Elastic constant C33 and elastic constant C12, computed for crystals that contain nickel

This table lists elastic constant C33 and elastic constant C12 for 12 crystals that contain nickel, all calculated with EAM in LAMMPS.

| crystal | structure | C33 (GPa) | C12 (GPa) |
|---|---|---|---|
| Co2Ni2Pt | R3m | 298 | 140.29 |
| Co3NiCu | R3m | 297 | 119.34 |
| Co3Ni2Cu3 | P-6m2 | 278 | 148.59 |
| FeNi4Pd | P-3m1 | 274 | 112.61 |
| Fe2NiPt | R3m | 254 | 125.99 |
| Fe5Co6NiPt2 | P4mm | 248 | 193.75 |
| Fe2Co2NiPt | P4/mmm | 226 | 184.19 |
| AlNi2Cu4Pt | R-3m | 216 | 84.96 |
| Co5Ni2Pt3 | P4/mmm | 213 | 132.70 |
| CoNiCuMo | I-4m2 | 179 | 203.09 |
| CoNiCu2 | P4mm | 178 | 53.37 |
| Ni2AuPd | I-4m2 | 176 | 138.24 |

Of all the crystals listed, Co2Ni2Pt comes out with the highest elastic constant C33, 298 GPa, while Ni2AuPd has the lowest, 176 GPa. Sorting by elastic constant C33 doesn't put elastic constant C12 in any recognisable order here. With elastic constant C33 at 179 GPa and 176 GPa, CoNiCuMo and Ni2AuPd are practically twins there, but not in elastic constant C12, where they have 203.09 GPa and 138.24 GPa.